Computed maximum zone-centre phonon frequency without LO shift and minimum optical phonon frequency for crystals that contain vanadium

The table below lists the maximum zone-centre phonon frequency without LO shift and minimum optical phonon frequency of 10 crystals that contain vanadium, calculated with PET-OMat-S in UPET 0.3.1.

```
crystal                   max. phonon at Γ, no LO shift (cm⁻¹)  min. optical phonon at Γ (cm⁻¹)
TiVO3 (cubic perovskite)                                   584                             −196
Ti2VGeO8 (Cmm2)                                            767                             −122
NbVSi2 (Cmmm)                                              399                             −103
Na3VSb2Cl2 (Fmm2)                                          321                              −64
VW3N4 (P3m1)                                               686                               41
Ta5V2SiC6 (R3m)                                            665                               43
MgV2C2 (P4mm)                                              616                               77
Ta2VMoSi8 (P4/mmm)                                         395                               84
TaVN2 (P-6m2)                                              627                              214
TaVN2 (Pmm2)                                               622                              240
```

Values of the minimum optical phonon frequency extend from 240 cm⁻¹ in the case of TaVN2 (Pmm2) to −196 cm⁻¹ in the case of TiVO3. No clear relation between the maximum zone-centre phonon frequency without LO shift and the minimum optical phonon frequency is apparent in this table. A similar maximum zone-centre phonon frequency without LO shift, 399 cm⁻¹ for NbVSi2 and 395 cm⁻¹ for Ta2VMoSi8, does not imply a similar minimum optical phonon frequency here, since the values are −103 cm⁻¹ and 84 cm⁻¹.

Negative entries in the phonon frequency table represent imaginary frequencies. Such frequencies show that the structure is unstable in the form given.